Maximum shift of a host atom and outward shift of the neighbours for a set of silicon vacancies

Calculations with GFN1-xTB, performed in tblite 0.8.0, yield the maximum shift of a host atom and outward shift of the neighbours of the 17 silicon vacancies listed below.

```
crystal   crystal structure                                                                                           defect  max. shift of a host atom (Å)  mean outward shift of neighbours (Å)
SiC                  P6_3mc             Si vacancy (site 2 of 2), +4.5% biaxial strain in the (0001) plane, cell of 31 atoms                          0.358                                 0.313
NbSi3C4                 R3m                                                       Si vacancy (site 1 of 3), cell of 31 atoms                          0.468                                 0.292
Si3Ge                  P3m1   Si vacancy (next to 3 Ge and 1 Si), −1.5% biaxial strain in the (0001) plane, cell of 35 atoms                          0.252                                -0.238
Si5Sn3                 Cmm2                                                       Si vacancy (site 3 of 3), cell of 31 atoms                          0.940                                -0.357
Si4Ge5Sn                R3m                                                       Si vacancy (site 2 of 4), cell of 29 atoms                          0.157                                -0.098
SiGe7                  Pmm2                              Si vacancy, +3% biaxial strain in the (100) plane, cell of 31 atoms                          0.058                                -0.033
Si4Ge3Sn               P3m1                                                      Si vacancy (next to 4 Ge), cell of 31 atoms                          0.124                                -0.082
Si7Sn                 P-4m2                                                       Si vacancy (site 3 of 4), cell of 31 atoms                          0.404                                -0.375
SiSn3                 P-4m2                                                                     Si vacancy, cell of 31 atoms                          0.684                                -0.684
SiGe                   Amm2  Si vacancy (next to 3 Ge and 1 Si), +1.5% biaxial strain in the (10-10) plane, cell of 31 atoms                          0.195                                -0.108
Si4GeSn3                R3m                                                       Si vacancy (site 3 of 4), cell of 31 atoms                          0.723                                -0.643
SiGe2                 I-4m2                                                                     Si vacancy, cell of 29 atoms                          0.159                                -0.123
Si4Ge11C                 Pm                                                       Si vacancy (site 1 of 4), cell of 31 atoms                          0.126                                -0.102
Si2GeSn                Pmm2                                                      Si vacancy (next to 4 Sn), cell of 23 atoms                          0.752                                -0.674
SiGeSn                 P3m1                                             Si vacancy (next to 3 Si and 1 Sn), cell of 23 atoms                          2.065                                -0.471
SiGe2Sn                P3m1                                             Si vacancy (next to 3 Ge and 1 Sn), cell of 31 atoms                          2.113                                -0.517
Si3Ge2                  R3m                                                       Si vacancy (site 5 of 6), cell of 39 atoms                          0.145                                -0.139
```

The maximum shift of a host atom and the outward shift of the neighbours tend to move in opposite directions across the table. The tendency does not hold for the Si vacancy in NbSi3C4 and the Si vacancy in Si3Ge2. With a maximum shift of a host atom of 0.468 Å, the Si vacancy in NbSi3C4 exceeds the Si vacancy in Si3Ge2 (0.145 Å), but the outward shift of the neighbours of the Si vacancy in NbSi3C4, 0.292 Å, is larger than that of the Si vacancy in Si3Ge2, -0.139 Å. A further exception is the Si vacancy in SiC, whose maximum shift of a host atom of 0.358 Å is larger than the 0.126 Å of the Si vacancy in Si4Ge11C, while its outward shift of the neighbours of 0.313 Å is larger than that of the Si vacancy in Si4Ge11C (-0.102 Å). A mean outward shift of the neighbours of 0.168 Å is found for the 3 crystals that contain carbon, and one of -0.324 Å for the rest. The outward shift of the neighbours ranges from -0.684 Å for the Si vacancy in SiSn3 to 0.313 Å for the Si vacancy in SiC.